The table lists the maximum atomic spin moment, change in volume per atom, distance to the site's neighbours and gap between filled and empty levels of 8 point defects in crystals that contain nitrogen. I calculated all values with PBEsol in VASP.

| crystal | crystal structure | defect | max. spin moment of an atom (μB) | change in volume (%) | mean distance to neighbours (Å) | gap between filled and empty levels (eV) |
|---|---|---|---|---|---|---|
| Ge2SnN4 | Imma | 6.25% C | 0.2 | 0.866 | 2.07 | 0.0 |
| Sr2SiCN4 | C2/m | Ga-doped, cell of 32 atoms | 0.2 | 1.440 | 1.73 | 0.0 |
| ScAl2GaN4 | Pm | Si-doped, cell of 32 atoms | 0.2 | -0.367 | 1.78 | 0.0 |
| CrH12IN4Cl2 | C2/m | Se-doped, cell of 40 atoms | 2.8 | -0.025 | 2.32 | 0.2 |
| Al3InN4 | Pm | 6.25% C | 0.3 | 0.739 | 2.02 | 0.2 |
| B3PN2 | Cm | O-doped, cell of 36 atoms | 0.3 | 1.206 | 1.76 | 0.4 |
| Mg2SiGeN4 | Pc | C-doped, cell of 32 atoms | 0.3 | 1.200 | 2.00 | 0.6 |
| Hf3Si3N8 | R3 | C-doped, cell of 28 atoms | 0.3 | 1.040 | 1.88 | 0.8 |

The gap between filled and empty levels and the maximum atomic spin moment tend to move together in this set: crystals with a larger gap between filled and empty levels usually have a larger maximum atomic spin moment. Against this trend, C-doped Mg2SiGeN4 has a maximum atomic spin moment of 0.3 μB, which is smaller than the 2.8 μB of Se-doped CrH12IN4Cl2, although its gap between filled and empty levels of 0.6 eV is larger than the 0.2 eV of Se-doped CrH12IN4Cl2. For the crystals that contain silicon, 3 in all, the mean gap between filled and empty levels comes to 0.5 eV, against 0.2 eV for the remaining ones.